We calculated the maximum atomic spin moment, density of states near the Fermi level and work function of 7 films with (11-20) faces with PBEsol. The runs were done in GPAW 26.7.0. The table shows the results.

```
crystal              crystal structure                     film  max. spin moment of an atom (μB)  DOS within 0.2 eV of the Fermi level (states/eV per atom)  work function (eV)
V2Cr3B10(11-20)                      –    7 Å, V at the surface                             0.458                                                        0.7               5.322
Cr3W2B10(11-20)                      –    7 Å, W at the surface                             0.654                                                        0.7               5.190
Ba3Ni3Br4F14(11-20)                  –  11 Å, Br at the surface                             1.746                                                        0.5               4.802
CoAg(11-20)                       R-3m                    9.3 Å                             1.852                                                        1.1               4.355
Fe3Ge2(11-20)                    P-6m2                    5.9 Å                             2.064                                                        1.0               4.793
FeMo2(11-20)                 CdI2 type                    8.7 Å                             2.399                                                        0.9               4.766
FeNi(11-20)                       R-3m                    7.4 Å                             2.849                                                        1.0               4.353
```

Crystals with a larger work function mostly have a lower density of states near the Fermi level. One exception is V2Cr3B10(11-20). It has a larger work function than Ba3Ni3Br4F14(11-20) (5.322 eV against 4.802 eV), but a higher density of states near the Fermi level (0.7 states/eV per atom against 0.5 states/eV per atom). Ba3Ni3Br4F14(11-20) and FeMo2(11-20) are close in work function (4.802 eV and 4.766 eV). They are far apart in density of states near the Fermi level (0.5 states/eV per atom and 0.9 states/eV per atom).